We calculate the density of states near the Fermi level, change in volume per atom and maximum atomic spin moment of 13 point defects in crystals that contain iron with r2SCAN, using VASP 6.6.1, and collect the values in the table below.

```json
[
  {"crystal": "FeCO3", "crystal structure": "R-3c", "defect": "25% B", "DOS within 0.4 eV of the Fermi level (states/eV per atom)": 0.50, "change in volume (%)": -1.15, "max. spin moment of an atom (μB)": 3.92},
  {"crystal": "MnFe2Ni9", "crystal structure": "Cmmm", "defect": "11.1% Ag", "DOS within 0.4 eV of the Fermi level (states/eV per atom)": 0.60, "change in volume (%)": 5.45, "max. spin moment of an atom (μB)": 3.81},
  {"crystal": "Ba2FeWO6", "crystal structure": "Fm-3m", "defect": "Ni-doped, cell of 40 atoms", "DOS within 0.4 eV of the Fermi level (states/eV per atom)": 0.20, "change in volume (%)": -0.06, "max. spin moment of an atom (μB)": 3.80},
  {"crystal": "FeNiPdPt", "crystal structure": "Pmmm", "defect": "25% Co", "DOS within 0.4 eV of the Fermi level (states/eV per atom)": 0.58, "change in volume (%)": -2.16, "max. spin moment of an atom (μB)": 3.37},
  {"crystal": "Fe6CoNi2Pd", "crystal structure": "P4mm", "defect": "8.33% Ga", "DOS within 0.4 eV of the Fermi level (states/eV per atom)": 0.64, "change in volume (%)": 0.56, "max. spin moment of an atom (μB)": 3.13},
  {"crystal": "FeCo2Si", "crystal structure": "Heusler", "defect": "Al-doped, cell of 32 atoms", "DOS within 0.4 eV of the Fermi level (states/eV per atom)": 0.46, "change in volume (%)": 1.41, "max. spin moment of an atom (μB)": 3.12},
  {"crystal": "Fe2CoPt", "crystal structure": "P-6m2", "defect": "25% Al", "DOS within 0.4 eV of the Fermi level (states/eV per atom)": 0.80, "change in volume (%)": -2.20, "max. spin moment of an atom (μB)": 3.04},
  {"crystal": "FeCo", "crystal structure": "CsCl type", "defect": "Be-doped, cell of 32 atoms", "DOS within 0.4 eV of the Fermi level (states/eV per atom)": 0.49, "change in volume (%)": -0.56, "max. spin moment of an atom (μB)": 3.03},
  {"crystal": "AlFeCo2", "crystal structure": "Heusler", "defect": "Ir-doped, cell of 32 atoms", "DOS within 0.4 eV of the Fermi level (states/eV per atom)": 0.33, "change in volume (%)": 1.61, "max. spin moment of an atom (μB)": 2.94},
  {"crystal": "Fe", "crystal structure": "bcc", "defect": "3.12% Pd", "DOS within 0.4 eV of the Fermi level (states/eV per atom)": 0.70, "change in volume (%)": 1.10, "max. spin moment of an atom (μB)": 2.81},
  {"crystal": "GaFe", "crystal structure": "CsCl type", "defect": "Si-doped, cell of 32 atoms", "DOS within 0.4 eV of the Fermi level (states/eV per atom)": 0.88, "change in volume (%)": -0.26, "max. spin moment of an atom (μB)": 2.40},
  {"crystal": "HfFe2", "crystal structure": "cubic Laves", "defect": "25% Ta", "DOS within 0.4 eV of the Fermi level (states/eV per atom)": 0.56, "change in volume (%)": -1.74, "max. spin moment of an atom (μB)": 2.37},
  {"crystal": "TiFe", "crystal structure": "CsCl type", "defect": "25% Co", "DOS within 0.4 eV of the Fermi level (states/eV per atom)": 0.53, "change in volume (%)": 3.10, "max. spin moment of an atom (μB)": 1.20}
]
```

Of all entries, MnFe2Ni9 with 11.1% Ag reaches the largest change in volume per atom (5.45 %), while Fe2CoPt with 25% Al shows the smallest (-2.20 %). We find no clear link between the density of states near the Fermi level and the change in volume per atom in this set.